## Change in volume per atom, substitution energy and distance to the site's neighbours of point defects in crystals that contain nitrogen

The change in volume per atom, substitution energy and distance to the site's neighbours of 8 point defects in crystals that contain nitrogen are given below. Each value is a calculated result. The calculations used PBE+D3(BJ) in VASP.

| crystal | crystal structure | defect | change in volume (%) | substitution energy (eV) | mean distance to neighbours (Å) |
|---|---|---|---|---|---|
| Al2PN | R3m | In-doped, cell of 28 atoms | 2.0 | 2.20 | 2.1980 |
| Al2GaB3P3N3 | P-62m | Pb-doped, cell of 36 atoms | 1.0 | 4.22 | 2.1028 |
| TiIN | Pmmn | Br-doped, cell of 24 atoms | -1.1 | -0.50 | 2.6243 |
| HfIN | R-3m | Y-doped, cell of 24 atoms | 2.2 | 0.36 | 2.3111 |
| Ta2PdBr3N3 | Cm | Te-doped, cell of 27 atoms | 0.4 | 1.38 | 2.8491 |
| ZnSiN2 | R3m | Bi-doped, cell of 28 atoms | 5.0 | 4.00 | 2.2575 |
| B3PN2 | R32 | Si-doped, cell of 36 atoms | 4.4 | 2.75 | 2.0982 |
| Si3N4 | P6_3/m | Ge-doped, cell of 28 atoms | 6.3 | 7.16 | 2.1785 |

Ge-doped Si3N4 has the highest substitution energy in the table, at 7.16 eV. Br-doped TiIN has the lowest, at -0.50 eV. The distance to the site's neighbours mostly falls as the substitution energy grows. A few crystals may break this pattern. Compare Ge-doped Si3N4 with Si-doped B3PN2. The substitution energy is higher for Ge-doped Si3N4, at 7.16 eV against 2.75 eV. The distance to the site's neighbours of Ge-doped Si3N4, 2.1785 Å, is nevertheless larger than that of Si-doped B3PN2, 2.0982 Å. Defects are taken as neutral. The reference for exchanged atoms is the pure elements.